## Crystals with the fluorite structure, calculated Poisson's ratio and bulk modulus

Listed are 10 crystals with the fluorite structure with their Poisson's ratio and bulk modulus, all computed at the PBEsol level in VASP.

```
crystal  Poisson's ratio  bulk modulus (GPa)
SrI2               0.353               24.83
BaCl2              0.328               33.69
PbBr2              0.373               37.40
SrCl2              0.327               38.21
PbCl2              0.366               43.61
TiAl2              0.444               75.30
CoAg2              0.451               98.37
NiGe2              0.372              123.51
IrSi2              0.438              196.52
ZrO2               0.311              254.44
```

Of these crystals, CoAg2 has the highest Poisson's ratio, at 0.451, and ZrO2 the lowest Poisson's ratio, at 0.311. Across these crystals, Poisson's ratio and bulk modulus vary without a clear connection. The 3 crystals that contain chlorine have a mean Poisson's ratio of 0.340, the others one of 0.392.